In this example, 6 crystals of space group P-31m that contain oxygen are compared. Their lattice parameter a, density and band gap were calculated with revTPSS, using VASP 6.6.1. Unlike the other columns, the mean atomic mass needs no calculation. The formula gives it.

| crystal | a (Å) | density (g/cm³) | mean atomic mass (u) | band gap (eV) |
|---|---|---|---|---|
| HgAs2O6 | 4.916 | 7.0 | 49.6 | 0.857 |
| BaSb2O6 | 5.347 | 5.5 | 53.0 | 3.212 |
| CaSb2O6 | 5.278 | 5.1 | 42.2 | 3.025 |
| PbAs2O6 | 4.932 | 6.5 | 50.3 | 2.278 |
| PbSb2O6 | 5.337 | 6.8 | 60.7 | 2.018 |
| SrSb2O6 | 5.314 | 5.3 | 47.5 | 3.124 |

Start with the extremes. BaSb2O6 has the largest lattice parameter a in the table, at 5.347 Å. HgAs2O6 has the smallest, at 4.916 Å. The band gap and the lattice parameter a tend to rise together in this table. A crystal with a larger band gap will most often have a larger lattice parameter a. A few may break the pattern. Not every pair follows the trend. For CaSb2O6 the band gap is 3.025 eV and the lattice parameter a is 5.278 Å. For PbSb2O6 they are 2.018 eV and 5.337 Å. So CaSb2O6 has the larger band gap, but its lattice parameter a is smaller. Take the series CaSb2O6 5.278 Å, SrSb2O6 5.314 Å, BaSb2O6 5.347 Å. One element is swapped for the next one down its group. Each swap raises the lattice parameter a.